Below are the maximum atomic spin moment and maximum gap near the Fermi level of 6 point defects in crystals that contain oxygen. They were calculated, not measured. The method was r2SCAN-L, and the program was VASP 6.6.1. Before these calculations, all structures were relaxed with HSE06.

```
crystal       crystal structure                       defect  max. spin moment of an atom (μB)  max. gap near the Fermi level (eV)
MnNiHO3                  Cmc2_1   Au-doped, cell of 24 atoms                              3.57                               1.085
ZrO2                     P2_1/c   Mg-doped, cell of 24 atoms                              0.61                               3.273
Nb2O5                      C2/c    H-doped, cell of 28 atoms                              0.56                               2.223
LiH3C3N3ClO3                R3m  H vacancy, cell of 27 atoms                              0.41                               2.937
YVO4                     I4_1/a    P-doped, cell of 24 atoms                              0.33                               0.751
SiO2                       C2/c    H-doped, cell of 24 atoms                              0.24                               3.133
```

A crystal's maximum gap near the Fermi level gives no clear hint of its maximum atomic spin moment in this set. Sorted by maximum atomic spin moment, the table starts with H-doped SiO2 at 0.24 μB. It ends with Au-doped MnNiHO3 at 3.57 μB.